**Results for point defects in crystals that contain germanium: density of states near the Fermi level and change in volume per atom**

Below are 20 point defects in crystals that contain germanium with their density of states near the Fermi level and change in volume per atom. All values come from PBEsol calculations run in Quantum ESPRESSO 7.5.

```
crystal      crystal structure                                             defect  DOS within 0.4 eV of the Fermi level (states/eV per atom)  change in volume (%)
Fe3Ge               Cu3Au type                                             25% As                                                      0.949                   0.3
Ti3NbSi2Ge2               Pmmm                                           12.5% Al                                                      0.618                  -0.2
Ti3TaSi3Ge                Pmm2  16.7% Zr, −1.2% biaxial strain in the (001) plane                                                      0.551                   1.4
HfGe2                     Cmcm                                             25% Bi                                                      0.463                  14.3
MnCo2Ge                Heusler                                            12.5% V                                                      0.453                   0.5
NiPt5SiGe3                Amm2                         Sb-doped, cell of 30 atoms                                                      0.388                   1.7
GeSnSb2                    R3m                                             25% Se                                                      0.376                  -4.5
Pd2Pt2Si3Ge                 Pm                                           12.5% Au                                                      0.278                   0.8
Si4Ge3C                  P-43m                                             25% Al                                                      0.275                   1.4
WSiGe                     Pmmn                                             25% Zr                                                      0.254                   4.6
ZrHfGe2S8                 P422                                            12.5% N                                                      0.254                  -6.2
WMoSi2Ge2                 P4mm                                             25% Ga                                                      0.249                   0.1
Si4GeC3                  P-43m                                             25% Ga                                                      0.236                   2.6
Ni4Si3Ge                  Amm2                                           16.7% Al                                                      0.233                   0.6
MgGePb2N4                  I-4                         In-doped, cell of 32 atoms                                                      0.229                   1.8
WMoSi3Ge                    Cm                                             25% Ga                                                      0.220                   0.0
SiGe2C                     R3m                                             25% Ga                                                      0.186                   2.2
Si2GeC                    P3m1                                            12.5% B                                                      0.152                   1.4
ZnGeH6                     R-3                         Li-doped, cell of 32 atoms                                                      0.115                 -16.6
Ge                     diamond                          C-doped, cell of 32 atoms                                                      0.049                  -3.5
```

At the two ends of the change in volume per atom range are HfGe2 with 25% Bi, with 14.3 %, and Li-doped ZnGeH6, with -16.6 %. No clear trend connects the density of states near the Fermi level with the change in volume per atom here.